The table collects PBEsol results from GPAW for the electron affinity, surface energy and band gap of 8 films with (11-20) faces that contain antimony.

```
crystal,crystal structure,film,electron affinity (eV),surface energy (J/m²),band gap (eV)
Ca4Sb2Se(11-20),P-6m2,12.4 Å,2.776,0.573,0.9
CaAlCuSb2(11-20),P3m1,4.4 Å,3.359,0.492,1.2
AlGa2SbAs2(11-20),P3m1,4.1 Å,3.748,0.532,1.5
GaInBiSb(11-20),R3m,9.1 Å,3.948,0.367,0.4
InSb(11-20),wurtzite,6.9 Å,4.298,0.417,0.7
InAlSb2(11-20),P3m1,6.7 Å,4.518,0.487,0.5
AlGa3Sb4(11-20),P3m1,6.5 Å,4.543,0.533,0.4
Ga3Sb2P(11-20),P3m1,6.3 Å,4.652,0.608,0.2
```

The data show a broad trend in which the band gap is smaller where the electron affinity is larger. Compared with Ca4Sb2Se(11-20), AlGa2SbAs2(11-20) has a larger electron affinity (3.748 eV against 2.776 eV) but a larger band gap (1.5 eV against 0.9 eV), contrary to the trend. Of all crystals listed, AlGa2SbAs2(11-20) shows the largest band gap, at 1.5 eV, while Ga3Sb2P(11-20) shows the smallest, at 0.2 eV.